# Films with (11-20) faces compared by electron affinity, band gap and ionisation energy

Using VASP 6.6.1 and r2SCAN, the electron affinity, band gap and ionisation energy were calculated for 14 films with (11-20) faces, as listed in the table below. The structures used here come from an earlier relaxation with PBE.

| crystal | crystal structure | film | electron affinity (eV) | band gap (eV) | ionisation energy (eV) |
|---|---|---|---|---|---|
| B2SbP(11-20) | P3m1 | 6.9 Å | 4.273 | 0.7 | 5.0 |
| AlAs(11-20) | wurtzite | 10.1 Å | 3.823 | 1.9 | 5.7 |
| Sc3AlN4(11-20) | R-3m | 6.3 Å | 2.316 | 1.5 | 3.8 |
| Ge3C(11-20) | R3m | 3.7 Å | 4.178 | 0.6 | 4.8 |
| Ga5As4P(11-20) | R3m | 6.0 Å | 4.723 | 0.6 | 5.3 |
| GaAlSb2(11-20) | P3m1 | 11.0 Å | 3.904 | 1.2 | 5.1 |
| GeSn(11-20) | R-3m | 8.8 Å, H-capped | 4.183 | 0.5 | 4.7 |
| Ga5As3P2(11-20) | R3m | 4.0 Å | 3.648 | 2.0 | 5.6 |
| SnPb4Se5(11-20) | R-3m | 8.7 Å | 3.588 | 1.2 | 4.8 |
| LiTaO3(11-20) | R3c | 5.2 Å | 2.354 | 4.3 | 6.6 |
| In5As2P3(11-20) | R3m | 4.3 Å | 3.495 | 2.0 | 5.5 |
| Al2CO(11-20) | P-6m2 | 8.7 Å | 2.630 | 2.6 | 5.3 |
| AlInP2(11-20) | R3m | 6.1 Å | 4.773 | 0.9 | 5.7 |
| GaIn2SbP2(11-20) | P3m1 | 8.5 Å | 3.891 | 1.2 | 5.1 |

Of all the crystals listed, LiTaO3(11-20) comes out with the largest band gap (4.3 eV), while GeSn(11-20) has the smallest (0.5 eV). The electron affinity mostly falls as the band gap rises. AlInP2(11-20) does not fit this tendency. Its band gap is larger than that of GeSn(11-20) (0.9 eV against 0.5 eV), yet its electron affinity is larger (4.773 eV against 4.183 eV).